For 11 crystals that contain scandium, the Drude plasma energy and bulk modulus given below were obtained from PBEsol calculations performed with the unnamed code.

| crystal | structure | Drude plasma energy (eV) | bulk modulus (GPa) |
|---|---|---|---|
| MgSc3O | Pm-3m | 2.852 | 91 |
| Y3ScO | Pm-3m | 3.323 | 72 |
| Y2Sc2O | P4/mmm | 3.520 | 74 |
| Sc3AlCu2 | P4/mmm | 3.817 | 91 |
| ScIrSi3 | I4mm | 3.890 | 139 |
| ScS | NiAs type | 4.028 | 109 |
| ScCd | CsCl type | 4.161 | 76 |
| Sc2GaAg | P4/mmm | 4.207 | 90 |
| La3ScO | Pm-3m | 4.232 | 62 |
| MgSc | CsCl type | 4.294 | 52 |
| ScS | rock salt | 6.806 | 111 |

In the present data, the Drude plasma energy gives no reliable indication of the bulk modulus. Among the crystals considered, ScS (rock salt) has the highest Drude plasma energy (6.806 eV) and MgSc3O the lowest (2.852 eV). A similar Drude plasma energy does not imply a similar bulk modulus, as Sc3AlCu2 (3.817 eV, 91 GPa) and ScIrSi3 (3.890 eV, 139 GPa) show. The mean Drude plasma energy is 3.482 eV for the 4 crystals that contain oxygen and 4.458 eV for the rest of the set.